### Table of minimum optical phonon frequency and transverse speed of sound for crystals of 5 elements

This table collects calculated minimum optical phonon frequency and transverse speed of sound for 9 crystals of 5 elements, obtained with PET-OMat-S in UPET.

```
crystal	structure	min. optical phonon at Γ (cm⁻¹)	transverse speed of sound (km/s)
Mg4ZrSi2SnN8	P1	132	4.391
Ti2V2Si4As3P	I4mm	120	4.281
V3Co3Si2GeSn	Pm	89	2.956
CaLuScTe2Se2	P2/m	61	2.158
CaCu2SnSe3S	Cm	43	1.651
Mg2Cd2TeSeS2	Amm2	37	1.961
AlGaIn2Sb3As	Cm	37	2.159
Zn3PbTe2SeS	Cm	35	1.522
Mg2BeCd2HgS6	Pm	27	2.212
```

Most crystals with a higher minimum optical phonon frequency also show a higher transverse speed of sound, although the pattern is not strict. The tendency does not hold for CaCu2SnSe3S and Mg2BeCd2HgS6. With 43 cm⁻¹ against 27 cm⁻¹, CaCu2SnSe3S leads in minimum optical phonon frequency, while its transverse speed of sound of 1.651 km/s is lower than the 2.212 km/s of Mg2BeCd2HgS6. A mean transverse speed of sound of 3.876 km/s holds for the 3 crystals that contain silicon, and a mean of 1.944 km/s for all others. The highest transverse speed of sound in the table belongs to Mg4ZrSi2SnN8 (4.391 km/s), the lowest to Zn3PbTe2SeS (1.522 km/s).